The values in this table come from LDA calculations in VASP 6.6.1 and cover the effective hole mass and band gap of 7 crystals that contain oxygen. All calculations use structures relaxed beforehand with PBEsol. Unlike the other columns, the mean atomic mass requires no calculation beyond the formula.

```
crystal     structure  hole mass (mₑ)  mean atomic mass (u)  band gap (eV)
HfTiPb2O6      P4/mmm           0.426                  73.7            1.6
K3LiNb4O12        R3m           1.554                  34.4            2.2
YTaO4           P-4m2           1.358                  55.6            2.3
ZrGeO4         P2_1/c           1.896                  38.0            2.5
La2AlGaO6        I4/m           1.206                  47.1            3.5
LuTaO4           Pnc2           4.275                  70.0            3.6
SiO2         P4_32_12           1.918                  20.0            5.3
```

A larger effective hole mass tends to go with a larger band gap in this table. K3LiNb4O12 departs from this tendency: its effective hole mass is larger than that of La2AlGaO6 (1.554 mₑ against 1.206 mₑ), yet its band gap is smaller (2.2 eV against 3.5 eV). SiO2 has the largest band gap in the table, at 5.3 eV, and HfTiPb2O6 the smallest, at 1.6 eV.

Measured band gaps are usually larger than those from LDA. Calculations of this kind do not show whether all of these crystals can be made, and some of them exist only on paper.